For 6 films that contain tantalum, the table gives the surface energy, electron affinity and minimum direct gap as we calculate them with PBEsol, using GPAW.

```
crystal       crystal structure    film  surface energy (J/m²)  electron affinity (eV)  minimum direct gap (eV)
Ta3N5(001)                 Cmcm  10.2 Å                   1.90                    3.61                    1.330
MgTa2O6(001)           P4_2/mnm  18.4 Å                   2.24                    4.83                    2.697
YTaO4(001)                 P2_1   5.3 Å                   1.83                    1.09                    2.791
TaNbO5(010)                  Cm   3.8 Å                   0.61                    4.02                    2.838
ScTaO4(001)                P2_1   5.1 Å                   1.76                    1.42                    3.360
Ta2ZnO6(001)                 C2  17.5 Å                   1.35                    2.18                    3.893
```

In most cases, a higher surface energy goes with a smaller minimum direct gap. MgTa2O6(001) and Ta3N5(001) go against this tendency. The surface energy of MgTa2O6(001) is higher (2.24 J/m² against 1.90 J/m²), yet its minimum direct gap is larger (2.697 eV against 1.330 eV). TaNbO5(010) gives the lowest surface energy we find in this table, 0.61 J/m², while MgTa2O6(001) gives the highest surface energy, 2.24 J/m².